We run VASP with PBEsol on 17 crystals that contain nickel and report their calculated formation energy, density and volume per atom in the table. We derive the mean atomic mass from the formula, not from the calculations.

```
crystal	structure	formation energy (eV/atom)	density (g/cm³)	mean atomic mass (u)	volume per atom (Å³)
Ni5CuO8	F-43m	-0.881	6.18	35	9.303
Ti2Al6Co2NiCu	Pmm2	-0.378	5.19	41	13.278
AlNi	P-3m1	-0.167	5.64	43	12.614
Al3CoNi2	P2_1/m	-0.651	6.15	43	11.585
FeNi4CuS8	F-43m	-0.434	4.99	44	14.504
Ni3Si5Sb	P3m1	-0.340	5.55	49	14.569
CoNiSiGe	Pmm2	-0.374	7.67	55	11.824
CrFe2Co2Ni7	P-4m2	-0.026	9.09	58	10.539
Ni7Ru	Im-3m	0.187	9.75	64	10.902
Ti4CoNiRh2	P4/mmm	-0.544	7.78	64	13.741
Ga4Ni3	C2/m	-0.314	7.68	65	14.044
La2AlGaNi8	P-6m2	-0.417	8.08	70	14.447
Zn2GaNiSb2	P-4m2	-0.025	7.17	84	19.412
NiCu4Pd7Sn4	P-43m	-0.378	10.70	96	14.866
In2Ni3Au	I4mm	-0.059	10.69	100	15.598
InNiAu	P3m1	-0.081	12.95	123	15.836
Ni6Bi5Sb	R32	-0.099	11.35	127	18.523
```

Crystals with a higher mean atomic mass mostly have a larger volume per atom as well. An exception is CrFe2Co2Ni7, whose mean atomic mass of 58 u is higher than that of Ti2Al6Co2NiCu (41 u), while its volume per atom, 10.539 Å³, is smaller than that of Ti2Al6Co2NiCu, 13.278 Å³. The tendency also fails for Ni7Ru and FeNi4CuS8. Here Ni7Ru reaches 64 u in mean atomic mass against 44 u for FeNi4CuS8, so its mean atomic mass is higher, yet its volume per atom is smaller, with 10.902 Å³ against 14.504 Å³.